Below are the band gap, electron affinity and ionisation energy of 16 films with (11-20) faces. They were calculated, not measured. The method was HSEsol, and the program was VASP. Before these calculations, all structures were relaxed with PBEsol.

| crystal | crystal structure | film | band gap (eV) | electron affinity (eV) | ionisation energy (eV) |
|---|---|---|---|---|---|
| NaBeAs(11-20) | P6_3/mmc | 3.8 Å | 2.29 | 2.422 | 4.712 |
| Si3PbC4(11-20) | P3m1 | 8.1 Å | 0.79 | 3.924 | 4.716 |
| BiSb(11-20) | R3m | 13.3 Å | 0.43 | 4.296 | 4.728 |
| CuScO2(11-20) | – | 10 Å, Sc at the surface | 3.57 | 1.422 | 4.989 |
| Sc2AlGaN4(11-20) | P3m1 | 8.3 Å | 3.15 | 1.978 | 5.124 |
| GaAlSb2(11-20) | R3m | 6.5 Å | 0.30 | 4.838 | 5.136 |
| AlIn2Sb2As(11-20) | P3m1 | 11.1 Å | 1.22 | 4.033 | 5.255 |
| CdPbTeSe(11-20) | R3m | 6.4 Å | 2.23 | 3.176 | 5.403 |
| Hg2TeSe(11-20) | R3m | 11.2 Å | 0.89 | 4.648 | 5.535 |
| Ga2AsP(11-20) | R3m | 5.9 Å | 0.80 | 4.816 | 5.617 |
| CdHgTeSe(11-20) | P3m1 | 8.9 Å | 1.71 | 4.296 | 6.006 |
| MgZnTe2(11-20) | R3m | 6.6 Å | 2.54 | 3.466 | 6.010 |
| Cd3Hg2Ge5N10(11-20) | – | 8 Å, Hg at the surface | 0.92 | 5.101 | 6.023 |
| Al2AsP(11-20) | R3m | 7.9 Å | 1.86 | 4.187 | 6.048 |
| Cd3TeSe2(11-20) | P3m1 | 8.8 Å | 2.12 | 4.014 | 6.130 |
| Al2InAsP2(11-20) | P3m1 | 4.0 Å | 2.66 | 3.525 | 6.186 |

The largest band gap in the table belongs to CuScO2(11-20), with 3.57 eV. The smallest belongs to GaAlSb2(11-20), with 0.30 eV. Crystals with a larger band gap mostly have a smaller electron affinity.

CdHgTeSe(11-20) does not fit this pattern when set beside Si3PbC4(11-20). Its band gap is larger, 1.71 eV against 0.79 eV. Its electron affinity is larger, 4.296 eV against 3.924 eV. A further exception involves Cd3Hg2Ge5N10(11-20) and BiSb(11-20). The band gap is 0.92 eV for Cd3Hg2Ge5N10(11-20) and 0.43 eV for BiSb(11-20). So Cd3Hg2Ge5N10(11-20) has the larger band gap. Its electron affinity of 5.101 eV is nevertheless larger than the 4.296 eV of BiSb(11-20). Taken together, the 3 crystals that contain antimony average 0.65 eV in band gap. The remaining crystals average 1.96 eV.